Maximum atomic spin moments of crystals of space group P-4m2

The maximum atomic spin moments listed here for 7 crystals of space group P-4m2 are calculated values. We obtained them with WC in Quantum ESPRESSO. The crystal structures were relaxed beforehand with a different method, PBE. No calculation went into the mean atomic mass. It is derived from the formula of each crystal.

```
crystal   mean atomic mass (u)  max. spin moment of an atom (μB)
TiNbO4                    34.1                             0.364
NbVO4                     34.6                             1.406
RbMnCuN2                  46.4                             2.642
Li2VTe2                   64.0                             2.521
Li2CrTe2                  64.2                             3.589
Li2FeTe2                  65.0                             3.304
MnHgTe2                  127.7                             4.270
```

As a rule, the maximum atomic spin moment is larger where the mean atomic mass is higher. This is a tendency, not a strict law. Li2VTe2 and RbMnCuN2 go against this tendency. Li2VTe2 has the higher mean atomic mass of the two (64.0 u against 46.4 u), yet its maximum atomic spin moment (2.521 μB) is smaller than that of RbMnCuN2 (2.642 μB). MnHgTe2 has the largest maximum atomic spin moment in the table, at 4.270 μB. The smallest maximum atomic spin moment belongs to TiNbO4, at 0.364 μB.